Calculated values of defect formation energy and maximum shift of a host atom are given for 17 point defects in crystals that contain silicon. The calculations used PBE in VASP.

| crystal | crystal structure | defect | defect formation energy (eV) | max. shift of a host atom (Å) |
|---|---|---|---|---|
| Si7C | P-43m | C-on-Si antisite (next to 4 Si), cell of 32 atoms | -0.67 | 0.33 |
| Si2Ge2SnC | Imm2 | Ge-on-Sn antisite, cell of 30 atoms | -0.08 | 0.16 |
| SiGeSn2 | R3m | Ge vacancy, cell of 27 atoms | -0.07 | 2.16 |
| Ni3RuSi8 | Cmmm | Ni interstitial, cell of 25 atoms | 0.09 | 0.14 |
| CoNiSi2As2 | R3m | Si vacancy (next to 6 As, 3 Co and 1 Ni), cell of 23 atoms | 0.09 | 0.14 |
| Si5Sn | P2/m | Sn-on-Si antisite (site 2 of 5), cell of 24 atoms | 0.44 | 0.22 |
| In2SiGeO7 | Cm | H interstitial, cell of 34 atoms | 0.61 | 0.91 |
| Si3P4 | I-43d | Si vacancy, cell of 27 atoms | 0.65 | 1.14 |
| MgZnSiO4 | Imma | Si-on-Zn antisite, cell of 28 atoms | 1.08 | 2.20 |
| Ti4Si3Ge | Fmmm | Ge-on-Ti antisite (site 2 of 2), cell of 32 atoms | 1.46 | 0.19 |
| WSi2 | I4/mmm | O interstitial, +1% biaxial strain in the (001) plane, cell of 28 atoms | 1.63 | 0.27 |
| Pd6Si2Ge | P-6 | Si-on-Pd antisite (11-fold site), cell of 27 atoms | 1.94 | 0.45 |
| Si4GeC3 | I-42m | Ge-on-C antisite (site 2 of 2), cell of 32 atoms | 2.36 | 0.37 |
| RuSi | CsCl type | Si-on-Ru antisite, cell of 32 atoms | 2.89 | 0.04 |
| TiPtSi | I-4m2 | Pt-on-Ti antisite, −0.8% biaxial strain in the (001) plane, cell of 24 atoms | 3.98 | 0.07 |
| MoSiN2 | P3m1 | Mo interstitial, cell of 37 atoms | 5.64 | 1.80 |
| SiC | P6_3mc | Si interstitial, cell of 49 atoms | 9.69 | 0.21 |

The Si interstitial in SiC has the highest defect formation energy (9.69 eV), while the C-on-Si antisite in Si7C has the lowest defect formation energy (-0.67 eV). The data show no evident relation between the defect formation energy and the maximum shift of a host atom.